Calculated minimum direct gaps of crystals of two elements

For 10 crystals of two elements we list here the minimum direct gaps, which were obtained from calculations with G0W0@PBEsol, carried out in VASP 6.6.1. All structures had first been relaxed with PBEsol, and the present calculations were carried out on these relaxed structures. The mean atomic mass in the table is not a result of the calculations but follows directly from the chemical formula.

| crystal | structure | minimum direct gap (eV) | mean atomic mass (u) |
|---|---|---|---|
| MgF2 | Pa-3 | 11.19 | 20.77 |
| KF | rock salt | 9.88 | 29.05 |
| SiO2 | I4_1/amd | 9.79 | 20.03 |
| HfO2 | I4_1/amd | 6.74 | 70.16 |
| CsI | CsCl type | 6.00 | 129.91 |
| HfO2 | P4_2/mnm | 5.65 | 70.16 |
| SnO2 | Fd-3m | 3.75 | 50.24 |
| MgSe | NiAs type | 3.67 | 51.64 |
| InP | wurtzite | 1.21 | 72.90 |
| OsP2 | Pnnm | 1.14 | 84.06 |

Of the crystals listed, MgF2 has the largest minimum direct gap, 11.19 eV, and OsP2 the smallest, at 1.14 eV. The mean atomic mass and the minimum direct gap tend to run in opposite directions: where the mean atomic mass is higher, the minimum direct gap is mostly smaller. The tendency does not hold everywhere. Compared with MgSe, CsI has the higher mean atomic mass (129.91 u against 51.64 u) but a minimum direct gap that is larger, 6.00 eV against 3.67 eV.